# Results for point defects in crystals that contain tin: change in volume per atom, distance to the site's neighbours and maximum gap near the Fermi level

The following 8 point defects in crystals that contain tin were calculated with rev-vdW-DF2 in Quantum ESPRESSO. The table gives their change in volume per atom, distance to the site's neighbours and maximum gap near the Fermi level.

| crystal | crystal structure | defect | change in volume (%) | mean distance to neighbours (Å) | max. gap near the Fermi level (eV) |
|---|---|---|---|---|---|
| SnCl2 | Pnma | 25% Bi | 4.467 | 3.0480 | 1.959 |
| Sn2SeS3 | P3m1 | I-doped, cell of 24 atoms | 4.667 | 3.0446 | 0.488 |
| SnBiSbSe4 | R3m | As-doped, cell of 28 atoms | -1.737 | 2.9786 | 0.254 |
| Ge2Sn2Se3S | Pm | 16.7% As | -1.388 | 2.8413 | 0.267 |
| PtSnS4 | P3m1 | Bi-doped, cell of 24 atoms | 3.247 | 2.7093 | 0.290 |
| SnSe2 | CdI2 type | Hf-doped, −1% biaxial strain in the (0001) plane, cell of 27 atoms | 0.449 | 2.6960 | 0.328 |
| GeSnO2 | P4/nmm | F-doped, cell of 32 atoms | -1.655 | 2.3351 | 0.623 |
| Sn2PbO3 | P4/nmm | Bi-doped, cell of 24 atoms | -3.039 | 2.2875 | 0.304 |

I-doped Sn2SeS3 shows the largest change in volume per atom in the table (4.667 %). The smallest change in volume per atom belongs to Bi-doped Sn2PbO3 (-3.039 %). Ranked by distance to the site's neighbours, the crystals largely follow the same ranking in change in volume per atom, but the match is not exact. One exception is As-doped SnBiSbSe4 compared with Hf-doped SnSe2. Its distance to the site's neighbours of 2.9786 Å exceeds the 2.6960 Å of Hf-doped SnSe2, while its change in volume per atom of -1.737 % is smaller than the 0.449 % of Hf-doped SnSe2.